Crystals that contain selenium: mean nearest-neighbour distance, Young's modulus and bulk modulus

The table lists the mean nearest-neighbour distance, Young's modulus and bulk modulus of 12 crystals that contain selenium, calculated with PET-OMat-S+D3(BJ) in UPET 0.3.1.

| crystal | mean nearest-neighbour distance (Å) | Young's modulus (GPa) | bulk modulus (GPa) |
|---|---|---|---|
| Zn3HgSeS3 (P3m1) | 2.373 | 70 | 65.74 |
| ZnSe (zinc blende) | 2.451 | 72 | 62.98 |
| WMo3Se2S6 (P-6m2) | 2.433 | 93 | 59.70 |
| Mo4TeSe7 (Cm) | 2.541 | 82 | 54.50 |
| Cd4HgTeSe4 (Cm) | 2.667 | 36 | 46.86 |
| Zn2Hg3Te4Se (Cm) | 2.645 | 43 | 43.83 |
| Hg4TeSe3 (P-43m) | 2.706 | 37 | 43.27 |
| HfSeS (P3m1) | 2.582 | 70 | 40.72 |
| ZrHf2Se6 (P-31m) | 2.670 | 69 | 40.35 |
| ScSb3Te3Se3 (R3m) | 2.877 | 55 | 39.29 |
| Bi2Sb2Se3S3 (R3m) | 2.783 | 43 | 33.62 |
| In4Se3S (P-6m2) | 2.632 | 37 | 27.68 |

Bulk modulus and mean nearest-neighbour distance are negatively correlated in this set: crystals whose bulk modulus is higher mostly have a smaller mean nearest-neighbour distance. This does not apply to every pair. Hg4TeSe3 has a higher bulk modulus than In4Se3S (43.27 GPa and 27.68 GPa) and nevertheless a larger mean nearest-neighbour distance (2.706 Å and 2.632 Å).

A further deviation concerns Cd4HgTeSe4. Its bulk modulus is higher than that of HfSeS (46.86 GPa against 40.72 GPa), but its mean nearest-neighbour distance is nevertheless larger, at 2.667 Å compared with 2.582 Å for HfSeS. Among these crystals, ScSb3Te3Se3 has the largest mean nearest-neighbour distance (2.877 Å) and Zn3HgSeS3 the smallest mean nearest-neighbour distance (2.373 Å).